**Exercise: maximum gap near the Fermi level, change in volume per atom and distance to the site's neighbours for a set of point defects in crystals that contain sulfur**

The values in the table were not taken from experiment but calculated with PBE+D3(BJ) in VASP: they gave the maximum gap near the Fermi level, change in volume per atom and distance to the site's neighbours of 10 point defects in crystals that contain sulfur.

| crystal | crystal structure | defect | max. gap near the Fermi level (eV) | change in volume (%) | mean distance to neighbours (Å) |
|---|---|---|---|---|---|
| HfS2 | CdI2 type | 16.7% N, +3% biaxial strain in the (0001) plane | 1.70 | -5.71 | 2.053 |
| ZrHfSeS3 | P3m1 | Cl-doped, cell of 24 atoms | 0.57 | -1.03 | 2.659 |
| WMoSe2S2 | P3m1 | Re-doped, cell of 24 atoms | 0.44 | -1.00 | 2.462 |
| CuBiSCl2 | Cmcm | 25% Sn | 1.09 | -0.50 | 2.986 |
| Mo4SeS7 | Pm | 7.14% As | 0.41 | -0.34 | 2.518 |
| W3SeS5 | Cm | Ta-doped, cell of 27 atoms | 0.85 | -0.04 | 2.464 |
| GaIn3Se3S | P3m1 | 8.33% Sn, −2% biaxial strain in the (0001) plane | 0.42 | 0.05 | 2.621 |
| W3Se2S4 | P3m1 | Br-doped, cell of 36 atoms | 0.53 | 0.67 | 2.642 |
| SnS2 | P6_3mc | 6.25% Cl | 1.02 | 1.00 | 2.753 |
| Sn4SeS7 | Cm | Te-doped, cell of 24 atoms | 0.75 | 2.90 | 2.864 |

- At one end of the range stood HfS2 with 16.7% N, with a maximum gap near the Fermi level of 1.70 eV, the largest maximum gap near the Fermi level in the table. At the other end stood Mo4SeS7 with 7.14% As, with 0.41 eV.
- We found no clear connection between distance to the site's neighbours and maximum gap near the Fermi level among these crystals.
- For the 7 entries that contain selenium, the mean maximum gap near the Fermi level came to 0.57 eV, whereas the other entries gave 1.27 eV.